Calculations with PET-OMat-S+D3(BJ), run in UPET 0.3.1, supply the change in volume per atom and distance to the site's neighbours of the 9 point defects in crystals that contain zinc in the table.

| crystal | crystal structure | defect | change in volume (%) | mean distance to neighbours (Å) |
|---|---|---|---|---|
| Mg7ZnO8 | Cmmm | Cl-doped, cell of 32 atoms | 6.48 | 2.367 |
| MgZn4Se2S3 | R3m | 16.7% Cl | 3.18 | 2.652 |
| MgZnCl4 | P-4m2 | 6.25% Se | 0.96 | 2.394 |
| MgZnO2 | P3m1 | 16.7% Al | 0.39 | 1.874 |
| ZnCdTe2 | P3m1 | 11.1% In | 0.38 | 2.812 |
| MgZn2O3 | Cmc2_1 | 5.56% N | 0.38 | 1.967 |
| Zn6SeS5 | P3m1 | 20% P | 0.23 | 2.365 |
| MgZnSe2 | P-4m2 | 12.5% Fe | -1.09 | 2.435 |
| Cu2ZnSnSe4 | I-4 | Co-doped, cell of 40 atoms | -2.03 | 2.352 |

ZnCdTe2 with 11.1% In has the largest distance to the site's neighbours in the table, 2.812 Å, and MgZnO2 with 16.7% Al the smallest, 1.874 Å. In this set, the change in volume per atom does not follow the distance to the site's neighbours in any recognizable way. With almost equal distance to the site's neighbours (2.367 Å for Cl-doped Mg7ZnO8, 2.365 Å for Zn6SeS5 with 20% P), the two crystals still reach quite different values of change in volume per atom, 6.48 % and 0.23 %. A mean distance to the site's neighbours of 2.069 Å characterizes the 3 crystals that contain oxygen, while the remaining crystals average 2.502 Å.